### Overview of crystals that contain germanium with calculated static permittivity and shear modulus

We calculate the static permittivity and shear modulus of 13 crystals that contain germanium with PBEsol, using VASP 6.6.1, and collect the values in the table below.

```
crystal	static relative permittivity	shear modulus (GPa)
Cs2GeCl6 (Fm-3m)	6	6.26
TlAgGeF6 (F-43m)	11	7.64
Ge2SnO6 (C2)	7	13.60
TiGe2O6 (C2)	7	15.01
Na4SiGeO6 (Cm)	6	31.21
TiGe3N4O2 (P1)	8	47.60
TiPdGe (half-Heusler)	26	54.70
HfGeO4 (I4_1/amd)	14	91.61
Mg3ZnGe2O8 (R-3m)	10	92.84
ZrHfGe2O8 (I-4)	18	95.75
ZrHfGeSnO8 (Pm)	20	100.91
MgGeO3 (R32)	11	102.99
Sr2TiGeO6 (Fm-3m)	38	119.57
```

Cs2GeCl6 marks the lower end of the shear modulus values with 6.26 GPa, and Sr2TiGeO6 the upper end with 119.57 GPa. A higher shear modulus tends to go with a higher static permittivity in this table. The tendency does not hold between MgGeO3 and TiPdGe: the shear modulus is 102.99 GPa for MgGeO3 and 54.70 GPa for TiPdGe, but the static permittivity is 11 for MgGeO3 and 26 for TiPdGe, so MgGeO3 has the lower static permittivity. Among the 10 crystals that contain oxygen, the mean shear modulus is 71.11 GPa, against 22.87 GPa for all other entries.